# Computed substitution energy and change in volume per atom for point defects in crystals that contain copper

Using PBE in VASP, we calculated the substitution energy and change in volume per atom of 13 point defects in crystals that contain copper, and the results are listed below.

| crystal | crystal structure | defect | substitution energy (eV) | change in volume (%) |
|---|---|---|---|---|
| Cu2ZnSnS4 | I-4 | Pb-doped, cell of 32 atoms | 1.39 | 5.5 |
| Mg2CuAgSb2 | R3m | Cd-doped, cell of 24 atoms | 0.85 | 4.0 |
| RbHfCuN2 | P-4m2 | Pd-doped, cell of 30 atoms | 0.93 | 2.0 |
| AlNiCu | P3m1 | Pt-doped, cell of 27 atoms | −0.76 | 1.5 |
| ScCu2 | I4/mmm | Ag-doped, cell of 27 atoms | 0.11 | 1.5 |
| Cu | fcc | Pt-doped, cell of 27 atoms | −0.69 | 1.4 |
| Ti2CuS4 | spinel | Ga-doped, cell of 28 atoms | 0.07 | 1.1 |
| Al6CuAg | Pmmm | Zn-doped, cell of 32 atoms | 0.29 | 0.8 |
| SrCu2Sb2 | Cmme | Pd-doped, cell of 30 atoms | −0.80 | 0.4 |
| CuO | P4_2/mmc | Li-doped, cell of 32 atoms | −2.13 | −0.7 |
| TaCuS2 | P6_3mc | V-doped, cell of 32 atoms | 0.35 | −0.9 |
| Al4Cu | I4/mmm | Fe-doped, cell of 25 atoms | −0.44 | −1.1 |
| ScCu | CsCl type | W-doped, cell of 32 atoms | 2.28 | −1.5 |

No clear pattern connects substitution energy with change in volume per atom across the table. The table spans substitution energy values from −2.13 eV for Li-doped CuO up to 2.28 eV for W-doped ScCu. All defects are neutral, and their energies refer to atoms exchanged with the pure elements.